Computed density, formation energy and volume per atom of crystals that contain hafnium

For 10 crystals that contain hafnium, density, formation energy and volume per atom were calculated with r2SCAN in the unnamed plane-wave code and are given in the table. The mean atomic mass was not calculated but followed from the formula.

\begin{tabular}{lrrrrr}
\hline
crystal & structure & density (g/cm³) & formation energy (eV/atom) & mean atomic mass (u) & volume per atom (Å³) \\
\hline
HfNi3 & P6\_3/mmc & 11.705 & -0.50 & 88.64 & 12.58 \\
Hf2Pd & I4/mmm & 13.311 & -0.52 & 154.47 & 19.27 \\
Hf2Al3Rh & R-3m & 8.992 & -0.75 & 90.14 & 16.65 \\
Zr2HfTiSi3Ge & Pm & 6.873 & -0.85 & 70.71 & 17.08 \\
HfSnSe4 & Imma & 6.319 & -0.93 & 102.18 & 26.85 \\
Zr3HfSe8 & Pmmm & 6.362 & -1.19 & 90.33 & 23.58 \\
HfTa2Nb2N5 & R3m & 12.173 & -1.21 & 79.62 & 10.86 \\
HfPbO3 & I4/mcm & 10.356 & -2.75 & 86.74 & 13.91 \\
ZrHfGe2O8 & I-4 & 7.221 & -2.82 & 45.25 & 10.40 \\
BaCaHf2O6 & I-42m & 7.628 & -3.60 & 63.04 & 13.72 \\
\hline
\end{tabular}

Where the volume per atom was larger, the mean atomic mass was mostly higher too. Zr2HfTiSi3Ge and HfNi3 did not fit the tendency. Zr2HfTiSi3Ge had the larger volume per atom, 17.08 Å³ against 12.58 Å³, and still the lower mean atomic mass, 70.71 u against 88.64 u.

BaCaHf2O6 and HfTa2Nb2N5 were a further exception: BaCaHf2O6 had the larger volume per atom (13.72 Å³ against 10.86 Å³), yet its mean atomic mass was lower than that of HfTa2Nb2N5 (63.04 u against 79.62 u). Of the crystals listed, HfSnSe4 had the largest volume per atom, 26.85 Å³, and ZrHfGe2O8 the smallest volume per atom, 10.40 Å³. Some of the crystals considered exist only on paper, and calculations of this kind do not show which of them can be made.